**Calculated density, volume per atom and band gap for crystals that contain tin**

Below are the density, volume per atom and band gap for 11 crystals that contain tin. All values were calculated with r2SCAN using the unnamed code.

\begin{tabular}{lrrr}
\hline
crystal & density (g/cm³) & volume per atom (Å³) & band gap (eV) \\
\hline
Mg4SiSnO8 (F-43m) & 4.252 & 10.378 & 3.956 \\
Ti3SnO8 (C222) & 4.492 & 12.024 & 2.805 \\
SiGe6Sn4C (Cm) & 5.482 & 23.999 & 0.000 \\
Ge3Sn3As8 (R-3m) & 5.669 & 24.550 & 0.000 \\
Cd4SiSnO8 (F-43m) & 6.712 & 12.801 & 1.212 \\
Sr2HfSnO6 (C2/m) & 7.008 & 13.468 & 4.936 \\
HfSnO4 (I4\_1md) & 8.085 & 12.364 & 3.017 \\
SnPbO3 (Cmcm) & 8.807 & 14.100 & 2.481 \\
CuPd3Sn4 (P-3m1) & 9.029 & 19.717 & 0.000 \\
AuPd2Sn (P-6m2) & 12.093 & 18.144 & 0.000 \\
Ni2AuSn (Pm-3m) & 12.403 & 14.494 & 0.000 \\
\hline
\end{tabular}

For the 6 crystals that contain oxygen, the band gap averages 3.068 eV. The other crystals average 0.000 eV. A larger band gap mostly goes with a smaller volume per atom in this table. The tendency does not hold for Sr2HfSnO6 and Ti3SnO8: Sr2HfSnO6 has the larger band gap, 4.936 eV against 2.805 eV, but a larger volume per atom, 13.468 Å³ against 12.024 Å³.